Calculated values, r2SCAN in the unnamed plane-wave code: mean nearest-neighbour distance and surface energy for 10 films that contain ruthenium, one row per crystal.

```json
[
  {"crystal": "RuSn2(100)", "crystal structure": "I4/mcm", "film": "9.5 Å", "mean nearest-neighbour distance (Å)": 2.6701, "surface energy (J/m²)": 1.16},
  {"crystal": "In3Ru(100)", "crystal structure": "P4_2/mnm", "film": "10.5 Å", "mean nearest-neighbour distance (Å)": 2.6699, "surface energy (J/m²)": 1.53},
  {"crystal": "Al2CuRu(110)", "crystal structure": "P4/mmm", "film": "6.4 Å", "mean nearest-neighbour distance (Å)": 2.5525, "surface energy (J/m²)": 1.80},
  {"crystal": "TiRu2Si(110)", "crystal structure": "Heusler", "film": "18.9 Å", "mean nearest-neighbour distance (Å)": 2.5515, "surface energy (J/m²)": 2.69},
  {"crystal": "Al4CuRu(100)", "crystal structure": "I422", "film": "8.9 Å", "mean nearest-neighbour distance (Å)": 2.5061, "surface energy (J/m²)": 1.77},
  {"crystal": "Al3CoRhRu(010)", "crystal structure": "Amm2", "film": "10.3 Å", "mean nearest-neighbour distance (Å)": 2.5014, "surface energy (J/m²)": 2.46},
  {"crystal": "Al3NiRu(110)", "crystal structure": "I4mm", "film": "8.6 Å", "mean nearest-neighbour distance (Å)": 2.4605, "surface energy (J/m²)": 1.72},
  {"crystal": "RuAs2(010)", "crystal structure": "Pnnm", "film": "9.3 Å", "mean nearest-neighbour distance (Å)": 2.4088, "surface energy (J/m²)": 1.45},
  {"crystal": "CaRuO3(100)", "crystal structure": "Pnma", "film": "5.5 Å", "mean nearest-neighbour distance (Å)": 1.9704, "surface energy (J/m²)": 1.39},
  {"crystal": "RuB2(100)", "crystal structure": "Pmmn", "film": "11.4 Å", "mean nearest-neighbour distance (Å)": 1.8985, "surface energy (J/m²)": 2.69}
]
```

I checked whether the mean nearest-neighbour distance tracks the surface energy, and in this set it does not in any clear way.